### Computed shear modulus, density and mean nearest-neighbour distance in a set of crystals of two elements

The following values of shear modulus, density and mean nearest-neighbour distance were obtained by calculation for 12 crystals of two elements. All calculations used TPSS as implemented in VASP 6.6.1.

| crystal | shear modulus (GPa) | density (g/cm³) | mean nearest-neighbour distance (Å) |
|---|---|---|---|
| GaAs (zinc blende) | 41.9 | 5.2 | 2.47 |
| AlN (NiAs type) | 182.0 | 4.0 | 2.05 |
| SnTe (rock salt) | 27.7 | 6.3 | 3.19 |
| NaBr (rock salt) | 11.2 | 3.1 | 3.01 |
| WS3 (ReO3 type) | 42.5 | 4.5 | 2.34 |
| NaCl (rock salt) | 13.8 | 2.1 | 2.84 |
| AlSb (zinc blende) | 29.6 | 4.1 | 2.69 |
| BaCl2 (fluorite) | 12.4 | 3.5 | 3.18 |
| BaI2 (fluorite) | 7.6 | 4.5 | 3.61 |
| GaP (zinc blende) | 52.7 | 4.1 | 2.37 |
| MgAg3 (Cu3Au type) | 33.7 | 8.3 | 2.91 |
| AlSb (wurtzite) | 29.0 | 4.1 | 2.69 |

A larger mean nearest-neighbour distance mostly goes together with a lower shear modulus in this table. Compared with NaBr, SnTe has a larger mean nearest-neighbour distance, 3.19 Å against 3.01 Å. Its shear modulus, however, is higher: 27.7 GPa against 11.2 GPa. Among these crystals the shear modulus is highest for AlN (182.0 GPa) and lowest for BaI2 (7.6 GPa). The mean shear modulus is 80.2 GPa among the 3 crystals that contain aluminium and 27.1 GPa among the remainder.